## Calculated effective electron mass and band gap of crystals that contain fluorine

Calculated values of effective electron mass and band gap follow for 7 crystals that contain fluorine. Method: LDA. Program: Quantum ESPRESSO 7.5. The structures had been relaxed beforehand with PBEsol. Mean atomic mass is not a calculated result. It follows from the formula. Measured band gaps are usually larger than those from LDA.

```
crystal,structure,electron mass (mₑ),mean atomic mass (u),band gap (eV)
SrCdF4,P4/mmm,0.48,46.00,3.8
SrZnF4,P4/mmm,0.47,38.17,3.8
Rb2SiF6,Fm-3m,0.52,34.78,7.0
CaClF,P4/nmm,0.62,31.51,5.4
RbKAl2F8,Cmmm,0.51,27.54,6.8
LiF,rock salt,0.92,12.97,9.0
Mg4H7F,Amm2,0.44,10.27,3.6
```

A larger effective electron mass tends to go with a larger band gap, though not in every case. One exception: CaClF has a larger effective electron mass than Rb2SiF6, 0.62 mₑ against 0.52 mₑ, but a smaller band gap, 5.4 eV against 7.0 eV. Of the crystals listed, LiF has the largest effective electron mass (0.92 mₑ). The smallest belongs to Mg4H7F (0.44 mₑ).